Crystals that contain niobium compared by maximum atomic spin moments

The table lists the maximum atomic spin moments of 11 crystals that contain niobium, calculated with optB88-vdW in VASP. The crystal structures were relaxed beforehand with PBEsol. The mean atomic masses are determined by the formulas, not by the calculations.

```
crystal            max. spin moment of an atom (μB)  mean atomic mass (u)
NbCoCu (Imma)                                 0.001                    72
Nb2Co2CuAg (Pmma)                             0.327                    79
TiNbO4 (P-4m2)                                0.485                    34
NbCoAg (Imma)                                 0.706                    87
Ce2NbVO8 (I-4)                                0.729                    46
NbVO4 (Cmmm)                                  1.483                    35
NbVO4 (P2_1/c)                                1.625                    35
Ta2NbVO8 (Imm2)                               1.987                    53
BaNbMnP2 (I-4m2)                              2.233                    69
BaNbMnAs2 (I-4m2)                             2.629                    87
LiNbCrO4 (P4_322)                             2.975                    31
```

In this set of crystals, maximum atomic spin moment and mean atomic mass appear to be unrelated. The 3 crystals that contain cobalt have a mean maximum atomic spin moment of 0.345 μB. For the others the mean is 1.768 μB.